**The band gaps of crystals of two elements**

For 7 crystals of two elements, the band gaps were calculated with PBEsol+D3(BJ) using PySCF, and the results are gathered in the following table. Before these calculations were carried out, the crystal structures had been relaxed with a different method, PBE. The mean atomic mass requires no calculation, since it is fixed by the chemical formula alone. As is usual for PBEsol+D3(BJ), the calculated band gaps are likely to be somewhat smaller than measured values.

```
crystal,structure,mean atomic mass (u),band gap (eV)
Cs2O,R-3m,93.94,0.545
AlSb,zinc blende,74.37,1.132
InP,zinc blende,72.90,0.351
Sn3N4,Fd-3m,58.88,0.303
Sn3N4,I-43d,58.88,0.352
Sn3N4,P6_3/m,58.88,0.000
Si3N4,P6_3/m,20.04,4.005
```

The band gap offers little guidance as to the mean atomic mass here, since the two show no clear connection across the table. Of all the crystals listed, Si3N4 shows the largest band gap (4.005 eV), while the smallest band gap belongs to Sn3N4 (P6_3/m) (0.000 eV).